Here we look at 12 films that contain sulfur. For each one, the minimum direct gap, ionisation energy and electron affinity were calculated with PBE, using GPAW 26.7.0. The crystal structures used here had already been relaxed with PBEsol, which is a different method.

| crystal | crystal structure | film | minimum direct gap (eV) | ionisation energy (eV) | electron affinity (eV) |
|---|---|---|---|---|---|
| BaPbS2(11-20) | R-3m | 6.5 Å | 0.57 | 3.496 | 2.93 |
| Sr2SO(11-20) | R-3m | 7.8 Å | 2.27 | 4.160 | 1.89 |
| Pb2SeS(11-20) | P3m1 | 5.0 Å | 1.78 | 4.280 | 2.55 |
| PbS(110) | rock salt | 16.7 Å | 0.84 | 4.308 | 3.47 |
| Ge2TeS(11-20) | R3m | 10.0 Å | 0.65 | 4.656 | 4.08 |
| PbSnS2(10-10) | R-3m | 7.1 Å | 0.83 | 4.780 | 4.04 |
| MgHg2Te2S(100) | Imm2 | 6.7 Å | 0.73 | 5.044 | 4.31 |
| AgBiS2(11-20) | R-3m | 8.3 Å | 1.72 | 5.137 | 3.41 |
| Zn2TeS(11-20) | R3m | 8.1 Å | 1.99 | 5.453 | 3.47 |
| ScAgS2(11-20) | R3m | 5.5 Å | 1.63 | 5.569 | 4.06 |
| ZnCd2SeS2(010) | Imm2 | 12.2 Å | 1.54 | 5.748 | 4.21 |
| ZnSiS3(010) | Cc | 22.2 Å | 2.06 | 5.818 | 4.11 |

There is a tendency here: the higher the ionisation energy, the larger the electron affinity. It does not hold for every pair. Compared with Ge2TeS(11-20), Zn2TeS(11-20) has the higher ionisation energy (5.453 eV against 4.656 eV), yet its electron affinity of 3.47 eV is smaller than the 4.08 eV of Ge2TeS(11-20).